For 10 crystals of space group Pmn2_1 that contain silicon, the density and lattice parameter a were calculated with PET-OMAD-S using UPET, and the results are collected in the table. No calculation was needed for the mean atomic mass, which followed from the formula.

| crystal | mean atomic mass (u) | density (g/cm³) | a (Å) |
|---|---|---|---|
| PtIrSiGe | 122 | 13.5 | 3.5996 |
| Pt2SiGe | 123 | 13.2 | 3.6167 |
| TaPtSi2 | 108 | 12.4 | 4.3397 |
| PdPtSiGe | 101 | 10.9 | 3.5611 |
| Ti2PdPtSi2 | 76 | 8.7 | 3.7668 |
| Pd2SiGe | 78 | 8.6 | 3.4546 |
| Y2Ru2SiGe | 80 | 7.5 | 4.3199 |
| Ni2SiGe | 55 | 7.3 | 3.3641 |
| ZrNiSi2 | 52 | 6.1 | 3.8915 |
| Si3Sn | 51 | 3.6 | 4.0261 |

The lattice parameter a did not follow the density in any clear way across these crystals. The lattice parameter a ranged from 3.3641 Å for Ni2SiGe to 4.3397 Å for TaPtSi2, so these two crystals had the smallest and the largest lattice parameter a in the set.

The results did not tell us which of these crystals can actually be made, and some of them have so far existed only on paper.